# Crystals of two elements and their band gaps

I ran 11 crystals of two elements through GPAW 26.7.0 at the GLLB-SC level. The table gives their band gaps. I didn't relax the structures with the method used here. They had been relaxed with r2SCAN beforehand. The mean atomic mass is not a result of the runs. It comes from the formula.

| crystal | structure | mean atomic mass (u) | band gap (eV) |
|---|---|---|---|
| AuF | I4_1/amd | 108.0 | 1.236 |
| CaI2 | Pnnm | 98.0 | 6.214 |
| SiSn | Pnnm | 73.4 | 0.474 |
| FeAs2 | Pnnm | 68.6 | 0.547 |
| CaBr2 | rutile | 66.6 | 8.011 |
| CaBr2 | Pnnm | 66.6 | 8.233 |
| Ta2O5 | Cm | 63.1 | 5.538 |
| WO3 | ReO3 type | 58.0 | 2.159 |
| YCl3 | ReO3 type | 48.8 | 7.354 |
| CaCl2 | Pnnm | 37.0 | 9.790 |
| Al2O3 | Pbcn | 20.4 | 9.094 |

For band gap, CaCl2 is at the top with 9.790 eV. SiSn is at the bottom with 0.474 eV. If you sort by mean atomic mass, the band gap mostly drops as you go. A higher mean atomic mass tends to mean a smaller band gap. The trend breaks for CaBr2 (rutile) and WO3. Their mean atomic masses are 66.6 u and 58.0 u, their band gaps 8.011 eV and 2.159 eV. So CaBr2 (rutile) has the higher mean atomic mass but a larger band gap. The mean band gap is 8.062 eV for the 4 crystals that contain calcium. For all others it is 3.772 eV.